**Computed Fermi velocity, density and volume per atom for a set of crystals that contain sulfur**

The table below lists the Fermi velocity, density and volume per atom of 6 crystals that contain sulfur, calculated with rev-vdW-DF2 in VASP 6.6.1. Unlike the other columns, the mean atomic mass is determined by the formula alone and is not a result of the calculations.

| crystal | structure | mean atomic mass (u) | mean Fermi velocity (×10⁵ m/s) | density (g/cm³) | volume per atom (Å³) |
|---|---|---|---|---|---|
| HS | zinc blende | 16.53 | 6.5 | 2.587 | 10.6 |
| NbS2 | R-3m | 52.34 | 4.4 | 4.442 | 19.6 |
| ZrS | rock salt | 61.64 | 8.0 | 5.793 | 17.7 |
| CdSnTeS | Amm2 | 97.69 | 4.7 | 6.059 | 26.8 |
| HgBiS2 | P3m1 | 118.42 | 4.3 | 6.277 | 31.3 |
| TaS2 | R3m | 81.69 | 2.6 | 7.027 | 19.3 |

The data suggest that the density is generally higher in crystals whose mean atomic mass is higher. An exception is CdSnTeS: its mean atomic mass (97.69 u) is higher than that of TaS2 (81.69 u), yet its density (6.059 g/cm³) is lower than that of TaS2 (7.027 g/cm³). Heavier atoms would by themselves raise the density of CdSnTeS. However, its volume per atom of 26.8 Å³, compared with 19.3 Å³ for TaS2, more than compensates, and as density is the mean atomic mass divided by the volume per atom, CdSnTeS ends up the less dense crystal. The density ranges from 2.587 g/cm³ for HS to 7.027 g/cm³ for TaS2.